# Table of mean nearest-neighbour distance, in-plane Young's modulus and band gap for single layers

Each of the 10 single layers in this table comes with its mean nearest-neighbour distance, in-plane Young's modulus and band gap, as calculated with PBEsol in the unnamed code.

| crystal | mean nearest-neighbour distance (Å) | in-plane Young's modulus (N/m) | band gap (eV) |
|---|---|---|---|
| TaNb3S8 | 2.45 | 93.9 | 0.00 |
| Pd2TeSe | 2.50 | 22.2 | 0.00 |
| ZrTiS6 | 2.29 | 88.0 | 0.54 |
| GeTe | 2.70 | 49.5 | 0.65 |
| Pb2SeS | 2.73 | 48.9 | 1.26 |
| Sc2Sb2Te2SeS3 | 2.66 | 66.4 | 1.43 |
| Al6TeSe3S2 | 2.41 | 71.1 | 1.94 |
| Cd2PbBr6 | 2.80 | 20.9 | 3.31 |
| BaSr3I4F4 | 2.80 | 45.8 | 4.38 |
| SrIF | 2.78 | 50.2 | 4.54 |

Look down the table and a trend appears: crystals whose mean nearest-neighbour distance is larger usually have an in-plane Young's modulus that is lower. Not every crystal fits. SrIF has a mean nearest-neighbour distance of 2.78 Å and Pd2TeSe one of 2.50 Å, so the mean nearest-neighbour distance of SrIF is larger. Yet the in-plane Young's modulus of SrIF is higher: 50.2 N/m against 22.2 N/m. TaNb3S8 has the highest in-plane Young's modulus in the table, at 93.9 N/m, and Cd2PbBr6 the lowest, at 20.9 N/m.